Below are the layer spacing and density of states near the Fermi level of 8 sheets that contain sulfur. They were calculated with optB88-vdW. The program was CP2K.

| crystal | form | layer spacing (Å) | DOS within 0.2 eV of the Fermi level (states/eV per atom) |
|---|---|---|---|
| NbS2 | 5 layers | 6.1054 | 1.0 |
| ReMoS4 | 2 layers | 6.2013 | 0.5 |
| TaS2 | 4 layers | 5.8955 | 0.5 |
| TaWS4 | 2 layers | 6.1172 | 0.4 |
| TaSnS4 | 2 layers | 5.7309 | 0.4 |
| HfTaSe2S2 | 2 layers | 6.0677 | 0.4 |
| ZnSiS3 | 2 layers | 8.9355 | 0.3 |
| Nb2PdS6 | 2 layers | 5.9022 | 0.2 |

The density of states near the Fermi level does not follow the layer spacing in any clear way here. NbS2 and HfTaSe2S2 have nearly the same layer spacing, 6.1054 Å and 6.0677 Å. Their density of states near the Fermi level differs clearly, with 1.0 states/eV per atom against 0.4 states/eV per atom.